Crystals of two elements: net spin moment per atom, density, formation energy and mean nearest-neighbour distance

Each row of the table is one of 7 crystals of two elements. The columns hold net spin moment per atom, density, formation energy and mean nearest-neighbour distance. These were obtained from calculations with PBEsol in the unnamed plane-wave code.

```
crystal         net moment per atom (μB)  density (g/cm³)  formation energy (eV/atom)  mean nearest-neighbour distance (Å)
Fe7Pt (Cmmm)                         2.3             10.3                       −0.01                                2.456
Mo2F5 (C2/c)                         1.0              4.4                       −1.74                                2.049
Cr2F5 (C2/c)                         1.0              3.7                       −2.40                                1.914
Ni5Pd (C2/m)                         0.6              9.9                        0.04                                2.444
Mn8Cr (I4/mmm)                       0.5              8.6                        0.07                                2.380
NiPd (Fd-3m)                         0.5             10.8                        0.08                                2.621
Mn5Co9 (P3m1)                        0.5              9.4                        0.00                                2.397
```

For NiPd, the density is 10.8 g/cm³. No other crystal in the table reaches this value. At the other end, Cr2F5 has the lowest density, 3.7 g/cm³. Sorting the table by density also sorts it by mean nearest-neighbour distance. No crystal is out of place.